### Calculated band gap and effective electron mass of crystals of three elements

The band gap and effective electron mass of the 7 crystals of three elements in the following table are calculated values, obtained with TASK as implemented in GPAW 26.7.0. The geometries were taken from an earlier relaxation with r2SCAN+rVV10. The column of mean atomic masses is taken from the formulas and does not come from the calculations.

| crystal | band gap (eV) | mean atomic mass (u) | electron mass (mₑ) |
|---|---|---|---|
| B3PN2 (R32) | 2.5 | 15.2 | 1.0 |
| B3AsN2 (R32) | 1.9 | 22.6 | 0.8 |
| CdSnO2 (P4mm) | 1.2 | 65.8 | 0.4 |
| Ge7SnSe8 (Cm) | 1.4 | 78.7 | 0.3 |
| GeSn3Se4 (Cmc2_1) | 1.4 | 93.1 | 0.2 |
| SnPbBr4 (P4/nmm) | 2.3 | 107.6 | 0.4 |
| Sn2TeSe (Pmn2_1) | 0.9 | 111.0 | 0.2 |

There is a general tendency for the effective electron mass to be larger in crystals whose band gap is larger. Ge7SnSe8 and CdSnO2 go against this: Ge7SnSe8 has the larger band gap of the two (1.4 eV against 1.2 eV), yet its effective electron mass is smaller (0.3 mₑ against 0.4 mₑ). Averaged over the 3 entries that contain selenium, the band gap is 1.2 eV, compared with 2.0 eV for the rest.